### Computed formation energy and mean nearest-neighbour distance for a set of crystals that contain arsenic

Listed here are 13 crystals that contain arsenic together with their formation energy and mean nearest-neighbour distance, as calculated in VASP 6.6.1 at the PBEsol level.

```
crystal        structure  formation energy (eV/atom)  mean nearest-neighbour distance (Å)
InBAsN              P3m1                       -0.10                                1.841
TlAsF6               R-3                       -2.15                                1.915
AlIn4As4N             Cm                       -0.15                                2.401
In4SbAsN2           Pmm2                        0.17                                2.335
Al4AsN3             P3m1                       -0.99                                1.960
AlInAs2           Pmn2_1                       -0.30                                2.495
Cu8Sb3As            P4mm                        0.01                                2.538
Al8AsP7             P3m1                       -0.55                                2.372
Al2Ga6As7N          P3m1                       -0.27                                2.347
GaInAsN       I2_12_12_1                       -0.14                                2.160
LiAuAsCl            Pmmn                       -0.71                                2.479
Al2Ga3Bi2As3         R3m                       -0.09                                2.515
AlIn4As4P             Cm                       -0.24                                2.541
```

The largest mean nearest-neighbour distance here belongs to AlIn4As4P (2.541 Å), and the smallest to InBAsN (1.841 Å). Knowing the mean nearest-neighbour distance of a crystal in this set gives little indication of its formation energy. Not all of these crystals need be possible to make. Calculations like these do not decide that, and some exist only on paper.